**Table of formation energy, volume per atom and density for crystals of space group I4mm**

This table covers formation energy, volume per atom and density for 17 crystals of space group I4mm. The numbers come from calculations. They were run in the unnamed code with PBE.

```
crystal         formation energy (eV/atom)  volume per atom (Å³)  density (g/cm³)
Mn4FeCo4Ni4Cu3                      0.0448                 11.56              8.4
Co3Ni2Cu2                           0.0340                 11.19              8.9
Ta3MoSi4Ge4                        -0.2712                 15.32              9.4
MgSn4Te4Se                         -0.4003                 30.88              5.9
ScGaInN3                           -0.4210                 12.07              6.2
SnPb4Te2S3                         -0.4334                 30.02              7.2
TaVS5                              -0.4454                 31.88              2.9
LaIrSi3                            -0.8519                 18.29              7.5
HfTa2Nb2N5                         -1.0824                 11.04             12.0
Cs2HgPdICl5                        -1.1711                 34.58              4.2
Rb2SnBrCl5                         -1.4920                 32.65              3.1
ZrTi3TaN5                          -1.5158                 10.41              7.7
NbWO5                              -2.2418                 18.64              4.5
SrMgVO4                            -2.4417                 12.20              4.4
ZrWO5                              -2.5656                 19.83              4.2
BaTi2PbO6                          -2.7081                 14.19              6.3
BaCa3Cl4F4                         -3.1723                 19.56              3.4
```

The density and the volume per atom tend to move in opposite directions. A higher density usually comes with a smaller volume per atom. Not every pair fits. SnPb4Te2S3 has the higher density, 7.2 g/cm³ compared with 4.4 g/cm³ for SrMgVO4. Its volume per atom, 30.02 Å³, is larger than the 12.20 Å³ of SrMgVO4. Heavier atoms explain why SnPb4Te2S3 is denser than SrMgVO4. The mean atomic mass of SnPb4Te2S3 is 129.9 u. That of SrMgVO4 is 32.4 u. This holds even though SnPb4Te2S3 has the larger volume per atom. Density is mean atomic mass over volume per atom. Averages help here. The 3 crystals that contain tin reach a mean volume per atom of 31.18 Å³. The rest give a mean of 17.20 Å³.

Volumes from PBE tend to be a little too large. Densities are then a little too low.